Elastic constant C11 and bulk modulus in crystals of three elements

Calculations with PET-OMat-S in UPET 0.3.1 give the elastic constant C11 and bulk modulus shown here. The set holds 14 crystals of three elements.

```
crystal            C11 (GPa)  bulk modulus (GPa)
Sr2PCl (R-3m)             64                  30
MgHg4Se5 (I-4m2)          68                  42
Mn2TeS (R-3m)             91                  51
Si6SnPb (R3m)            121                  65
HfPdO3 (R-3)             237                 144
Mn2Pd5Pt (P4/mmm)        182                 146
NiCuRu (I4mm)            298                 197
Sc4GaN5 (R-3m)           388                 198
Nb4V2C3 (P-3m1)          382                 208
ZrRuC (P-62m)            403                 229
NbPt2Mo5 (P-4m2)         395                 239
Hf5CN4 (R-3m)            439                 249
Ta2W4Mo (R-3m)           398                 261
TiTa4N5 (P-6m2)          609                 320
```

TiTa4N5 has the highest elastic constant C11 in the table, at 609 GPa. Sr2PCl has the lowest elastic constant C11, at 64 GPa. Look at bulk modulus and elastic constant C11 side by side. A higher bulk modulus usually comes with a higher elastic constant C11.

One exception is Mn2Pd5Pt compared with HfPdO3. The bulk modulus of Mn2Pd5Pt is higher (146 GPa against 144 GPa). Its elastic constant C11, 182 GPa, is still lower than the 237 GPa of HfPdO3. A mean elastic constant C11 of 479 GPa holds for the 3 crystals that contain nitrogen. The remaining crystals average 240 GPa.